# Calculated density and volume per atom for crystals of three elements

The following table gives calculated density and volume per atom for 11 crystals of three elements. The calculations used PBE and were carried out with VASP.

```
crystal   structure  density (g/cm³)  volume per atom (Å³)
MgBeI4     P4_2/mmc              3.9                 38.62
In3AuPt        P4mm              8.5                 28.86
Y3SiC        Pmc2_1              4.6                 22.07
Ti2CdSb3      P-4m2              7.2                 21.96
SrZrO2       P4/nmm              4.5                 19.48
CaPtH2       P6/mmm              5.9                 16.56
ScSb2N3        R-3m              5.9                 15.58
Sc2TaF3        Cmmm              6.2                 14.66
ZnBe3Se        Pmmn              4.0                 14.08
Y3AlN4           P1              5.2                 13.84
Hf2SiO4      spinel              9.3                 11.51
```

The density does not follow the volume per atom in any evident way within this set. Throughout this data set, density is related to two other quantities: it is the mean atomic mass (in u) over the volume per atom (in Å³), times 1.6605 for a result in g/cm³.

Of the crystals listed, MgBeI4 has the largest volume per atom (38.62 Å³) and Hf2SiO4 the smallest (11.51 Å³). Although their volume per atom is almost equal, 22.07 Å³ for Y3SiC and 21.96 Å³ for Ti2CdSb3, the density differs markedly: 4.6 g/cm³ against 7.2 g/cm³.